# Volume per atom and density of crystals with the rock-salt structure

For this table I ran Quantum ESPRESSO with vdW-DF3-opt1 on 9 crystals with the rock-salt structure and took their volume per atom and density from the output. The mean atomic mass is not something I calculated. It follows directly from the formula.

| crystal | volume per atom (Å³) | mean atomic mass (u) | density (g/cm³) |
|---|---|---|---|
| AlN | 8.339 | 20 | 4.08 |
| MgSe | 20.059 | 52 | 4.27 |
| AlAs | 18.371 | 51 | 4.61 |
| YS | 20.594 | 60 | 4.88 |
| MgTe | 25.812 | 76 | 4.89 |
| LaS | 24.730 | 85 | 5.74 |
| GaN | 9.504 | 42 | 7.32 |
| HgSe | 23.325 | 140 | 9.95 |
| HfN | 11.421 | 96 | 13.99 |

Where the volume per atom is larger, the mean atomic mass is mostly higher as well. YS and HfN don't fit the trend. Although YS has the larger volume per atom (20.594 Å³ versus 11.421 Å³), its mean atomic mass is lower: 60 u against 96 u. A further case is MgTe compared with HgSe. With 25.812 Å³ against 23.325 Å³, MgTe has a larger volume per atom, though its mean atomic mass is lower, at 76 u for MgTe and 140 u for HgSe.